**Computed mean nearest-neighbour distance and formation energy for crystals of space group P6/mmm**

The table gives the mean nearest-neighbour distance and formation energy of 13 crystals of space group P6/mmm, all of which I computed at the PBEsol level using GPAW.

| crystal | mean nearest-neighbour distance (Å) | formation energy (eV/atom) |
|---|---|---|
| RbLi4La | 3.276 | 0.227 |
| NaLaAg10 | 2.840 | -0.072 |
| BaLaAl2Si2 | 2.802 | -0.404 |
| BaSi2 | 2.729 | -0.399 |
| BaLaSi4 | 2.694 | -0.539 |
| SrSi2 | 2.679 | -0.373 |
| CaSi2 | 2.609 | -0.357 |
| InNi | 2.604 | -0.227 |
| KAl9Co2 | 2.509 | -0.304 |
| ZrFe6Ge6 | 2.483 | -0.348 |
| LaCo3Si2 | 2.440 | -0.655 |
| YPt4B | 2.426 | -0.776 |
| RbC8 | 1.618 | -0.068 |

RbLi4La shows the largest mean nearest-neighbour distance in the table, 3.276 Å, while RbC8 shows the smallest, 1.618 Å. Within this table, the mean nearest-neighbour distance and the formation energy appear to be unrelated. The mean nearest-neighbour distance increases monotonically in the series CaSi2 2.609 Å, SrSi2 2.679 Å, BaSi2 2.729 Å.